**Films with (11-20) faces: electron affinity and band gap**

SIESTA was used with PBEsol to calculate electron affinity and band gap. The calculations cover 19 films with (11-20) faces. The table below gives the results. The crystal structures were relaxed beforehand with PBE.

```
crystal             crystal structure             film  electron affinity (eV)  band gap (eV)
CdSnS3(11-20)                     R-3            9.9 Å                    5.15            1.2
AlGaO3(11-20)                     R-3            9.9 Å                    4.99            2.1
HgAs2O6(11-20)                  P-31m            7.4 Å                    4.92            2.0
Al3Ga2As5(11-20)                  R3m            6.1 Å                    4.87            0.3
CsKPtBr3Cl3(11-20)                R3m            7.5 Å                    4.74            1.7
Ga4As3P(11-20)                    R3m            6.0 Å                    4.72            0.4
AlGaAsN(11-20)                   P3m1            7.2 Å                    4.51            0.5
GaAlAs2(11-20)                   P3m1            6.1 Å                    4.42            0.9
Rb2LiFeF6(11-20)                P-3m1            6.1 Å                    4.13            1.6
AlGa2As3(11-20)                  P3m1            8.1 Å                    3.97            1.1
GaInP2(11-20)                     R3m            8.1 Å                    3.91            1.4
CdHgAsI(11-20)                    R3m            6.9 Å                    3.84            1.6
Ga5SbAs4(11-20)                   R3m            8.3 Å                    3.82            1.0
GaAlP2(11-20)                    P3m1            3.9 Å                    3.73            2.0
Al5As4P(11-20)                    R3m            4.0 Å                    3.60            2.0
KSbO3(11-20)                      R-3            5.5 Å                    3.50            2.4
SiGe3(11-20)                      R3m  8.0 Å, H-capped                    3.26            1.2
SrCd2Sb2(11-20)                 P-3m1            9.6 Å                    3.14            0.7
BN(11-20)                    wurtzite           11.5 Å                    2.83            3.9
```

No clear tendency links the band gap to the electron affinity in these data. Averaged over the 3 crystals that contain antimony, the electron affinity is 3.49 eV. Averaged over the others, it is 4.22 eV. The electron affinity is largest for CdSnS3(11-20) (5.15 eV) and smallest for BN(11-20) (2.83 eV).